## Calculated volume per atom and formation energy for crystals that contain thulium

The table below lists the volume per atom and formation energy of 13 crystals that contain thulium, calculated with PBE in VASP 6.6.1. The column for the mean atomic mass requires no calculation, as it is given by the formula of each crystal.

| crystal | structure | volume per atom (Å³) | mean atomic mass (u) | formation energy (eV/atom) |
|---|---|---|---|---|
| Tm5NiPb3 | P6_3/mcm | 26.0 | 169.44 | -0.503 |
| Tm3V2Fe2 | Pbcm | 19.5 | 102.91 | 0.096 |
| Tm2CoNi2 | Cmce | 16.8 | 102.84 | -0.383 |
| Tm2Al9Fe3 | Cmcm | 15.8 | 53.45 | -0.414 |
| Tm2FeCo3Ge4 | P-4m2 | 15.6 | 86.10 | -0.559 |
| TmGa3Co2 | Cmcm | 15.6 | 82.66 | -0.443 |
| TmMn6Ge6 | P6/mmm | 14.5 | 71.87 | -0.313 |
| TmAl7Fe5 | Imm2 | 14.3 | 49.00 | -0.399 |
| Tm3Fe13C2 | P6/mmm | 12.9 | 69.82 | -0.110 |
| Tm4Ni13C4 | Cmmm | 12.7 | 70.80 | -0.361 |
| TmFe6Si6 | Cmcm | 12.5 | 51.73 | -0.491 |
| Tm3Co11B4 | P6/mmm | 11.6 | 66.57 | -0.394 |
| TmFe6Co6C6 | R-3m | 9.5 | 48.93 | 0.046 |

The table suggests that the mean atomic mass generally follows the volume per atom: crystals whose volume per atom is larger mostly have a mean atomic mass that is higher too. The tendency does not hold for Tm2Al9Fe3 and TmMn6Ge6. With a larger volume per atom (15.8 Å³ against 14.5 Å³), Tm2Al9Fe3 still has a lower mean atomic mass (53.45 u against 71.87 u). We see the same kind of departure in TmAl7Fe5 and Tm3Co11B4. Of the two, TmAl7Fe5 has the larger volume per atom, with 14.3 Å³ against 11.6 Å³ for Tm3Co11B4, and yet the mean atomic mass of TmAl7Fe5, 49.00 u, is lower than that of Tm3Co11B4, 66.57 u. In the table, Tm5NiPb3 has the largest volume per atom and TmFe6Co6C6 the smallest, with values of 26.0 Å³ and 9.5 Å³ respectively.